### A survey of band gaps in crystals of space group P3m1 that contain phosphorus

For 10 crystals of space group P3m1 that contain phosphorus we collect here the band gaps, obtained from calculations with LDA in CP2K. All structures were first relaxed with PBE and then used as they were. Only the mean atomic mass is not a calculated quantity here. It is determined by the chemical formula.

```
crystal    band gap (eV)  mean atomic mass (u)
K2Pb2SbP             0.3                107.55
In3AsP2              0.0                 80.22
Ga2AsP               0.5                 61.34
AlGaIn2P4            0.5                 56.28
AlGa2P3              1.5                 43.23
Al2AsP               1.7                 39.96
AlGaPN               0.0                 35.42
AlGaBP3              0.7                 33.41
B4AsPN2              0.0                 22.14
B3P2N                0.5                 18.06
```

Knowing the mean atomic mass of a crystal here tells us little about its band gap, since the two do not appear to be related in any clear way. It should be kept in mind that some of these crystals exist only on paper. The calculations do not show whether each of them can actually be made.